The table below lists the ionisation energy, band gap and electron affinity of 11 films that contain barium. All values were calculated with HSE06@PBE using GPAW 26.7.0. The crystal structures had been relaxed beforehand with PBE.

```
crystal         crystal structure    film  ionisation energy (eV)  band gap (eV)  electron affinity (eV)
BaTe(110)               rock salt   7.5 Å                   4.067            1.6                    2.42
BaAg2SnS4(001)               I222  12.5 Å                   5.712            1.9                    3.84
BaS2(100)                    Cmmm   8.6 Å                   4.056            1.9                    2.13
BaZnPF(100)                P4/nmm   4.2 Å                   4.571            1.9                    2.63
BaSeS(010)                     Cc   9.9 Å                   4.993            2.2                    2.75
Ba2SnO4(001)               I4/mmm  13.4 Å                   4.947            3.7                    1.20
Ba2HfO4(001)               I4/mmm   6.8 Å                   4.831            3.9                    0.94
BaHgO2(11-20)                R-3m   4.2 Å                   5.848            4.2                    1.68
BaI2(010)                    Pnma   5.4 Å                   7.385            5.2                    2.20
BaCl2(010)                   Pnma   4.7 Å                   8.873            7.1                    1.78
BaSrF4(11-20)                R-3m   8.6 Å                   8.258            7.5                    0.79
```

Of all entries, the band gap of BaSrF4(11-20) is the largest, with 7.5 eV. The band gap of BaTe(110) is the smallest, with 1.6 eV. As a rule, though not without exceptions, the crystals with the higher ionisation energies are also those with the larger band gaps. The tendency does not hold for BaAg2SnS4(001) and Ba2HfO4(001). Here BaAg2SnS4(001) has the higher ionisation energy (5.712 eV, against 4.831 eV for Ba2HfO4(001)), but its band gap, 1.9 eV, is smaller than the 3.9 eV found for Ba2HfO4(001). A mean band gap of 2.0 eV is obtained for the 3 crystals that contain sulfur, as compared with 4.4 eV for the others.